Calculated transverse speed of sound, longitudinal speed of sound and Poisson's ratio for crystals with the rock-salt structure that contain nitrogen

The table below lists the transverse speed of sound, longitudinal speed of sound and Poisson's ratio of 6 crystals with the rock-salt structure that contain nitrogen, calculated with revPBE in the unnamed plane-wave code.

```
crystal	transverse speed of sound (km/s)	longitudinal speed of sound (km/s)	Poisson's ratio
TiN	5.9	9.819	0.22
VN	5.1	9.159	0.28
ZrN	4.5	7.806	0.25
CrN	4.3	7.672	0.26
InN	3.3	5.790	0.25
TaN	2.6	5.556	0.35
```

Sorting the crystals by transverse speed of sound gives exactly the same order as sorting them by longitudinal speed of sound, with no exceptions.